Listed are 12 crystals that contain manganese and their maximum atomic spin moments. The calculations used PBE and were carried out in SIESTA. Relaxation of the structures was done earlier, using PBEsol. Unlike the other columns, the mean atomic mass needs no calculation. The formula fixes it.

```
crystal     structure  mean atomic mass (u)  max. spin moment of an atom (μB)
TaMnFe4         P-6m2                 76.54                               3.2
MnCo6Pt         Fm-3m                 75.45                               2.9
Mn3SeO6            R3                 33.98                               4.4
BaMnWSnO6       F-43m                 59.08                               4.3
CaMnBi2        I4/mmm                128.24                               4.0
HfMn5O6           P-6                 45.76                               4.3
MnZnO2           P3m1                 38.08                               4.5
Li2Ta3MnO8        R3m                 52.83                               4.2
Mn3Sn        P6_3/mmc                 70.88                               1.7
NbMnFe4         P-6m2                 61.87                               3.2
MnCu2Sn          Ama2                 75.19                               2.9
Mn3WO6             R3                 44.46                               4.3
```

The maximum atomic spin moment is largest for MnZnO2, at 4.5 μB, and smallest for Mn3Sn, at 1.7 μB. The mean atomic mass mostly runs against the maximum atomic spin moment. A larger maximum atomic spin moment usually comes with a lower mean atomic mass.

CaMnBi2 and Mn3Sn go against this. Although CaMnBi2 has the larger maximum atomic spin moment of the two (4.0 μB and 1.7 μB), its mean atomic mass of 128.24 u is higher than the 70.88 u of Mn3Sn. The mean maximum atomic spin moment is 4.3 μB for the 6 crystals that contain oxygen and 3.0 μB for all others.